Below are defect formation energy and maximum shift of a host atom of 11 point defects in crystals that contain barium. The values come from MACE-MPA-0 calculations run in MACE.

```
crystal     crystal structure                                      defect  defect formation energy (eV)  max. shift of a host atom (Å)
Ba3P4                    Fdd2           Ba interstitial, cell of 29 atoms                           3.6                          2.116
Ba2TaBiO6                Pmm2            H interstitial, cell of 31 atoms                           1.2                          0.889
Ba2ZrSnO6              P4/mmm           Sn interstitial, cell of 31 atoms                           8.0                          0.769
Ba2LaNbO6                C2/m         Nb-on-La antisite, cell of 40 atoms                           2.5                          0.456
BaPbO3                   Imma   O vacancy (4-fold site), cell of 29 atoms                           1.4                          0.452
Ba3N                 P6_3/mcm                Ba vacancy, cell of 23 atoms                           0.7                          0.381
BaSrAl7Ge                P4mm            O interstitial, cell of 31 atoms                          −4.5                          0.298
Ba2CuHgO4              P4/mmm   O vacancy (5-fold site), cell of 31 atoms                           2.5                          0.189
Ba2NaTa3O9              P-3m1                Ba vacancy, cell of 29 atoms                           1.4                          0.146
Ba2TiSnO6               Fm-3m                Ba vacancy, cell of 29 atoms                           8.0                          0.136
Ba3ZnRu2O9              P-3m1  O vacancy (next to 2 Ru), cell of 29 atoms                           3.0                          0.120
```

The 8 crystals that contain oxygen have a mean defect formation energy of 3.5 eV. The others average −0.1 eV. Defect formation energy and maximum shift of a host atom show no clear relation in this table. All defects are neutral. Their energies refer to atoms exchanged with the pure elements.